**Electron affinity and minimum direct gap of films that contain silicon**

Using MS2 in VASP, we calculated the electron affinity and minimum direct gap of 10 films that contain silicon, and the results are listed below. For the record, PBE was used to relax the crystal structures before these values were calculated.

\begin{tabular}{lrrrr}
\hline
crystal & crystal structure & film & electron affinity (eV) & minimum direct gap (eV) \\
\hline
Mg4SiGe(11-20) & R-3m & 9.0 Å & 3.17 & 0.770 \\
Si2GeN4(010) & P2\_1/m & 7.5 Å & 4.84 & 1.111 \\
TiSiC2(11-20) & P3m1 & 9.7 Å & 3.14 & 1.153 \\
Si4GeSn(100) & Imm2 & 8.1 Å, H-capped & 3.45 & 1.325 \\
HfSiO4(010) & Cmmm & 13.1 Å & 5.58 & 1.808 \\
Si3N4(0001) & P6\_3/m & 7.3 Å & 3.70 & 2.159 \\
SiS2(110) & I-42d & 14.0 Å & 4.16 & 2.884 \\
SiGeO4(010) & P2\_12\_12 & 7.0 Å & 4.36 & 3.078 \\
Si2N2O(010) & Cmc2\_1 & 11.1 Å & 3.28 & 3.519 \\
SiO2(100) & rutile & 8.5 Å & 3.90 & 5.047 \\
\hline
\end{tabular}

The largest minimum direct gap in the table belongs to SiO2(100) (5.047 eV). The smallest minimum direct gap belongs to Mg4SiGe(11-20) (0.770 eV). No clear pattern connects minimum direct gap with electron affinity across the table. Splitting the table, the 4 entries that contain oxygen come out at a mean minimum direct gap of 3.363 eV, compared with 1.567 eV for the remainder.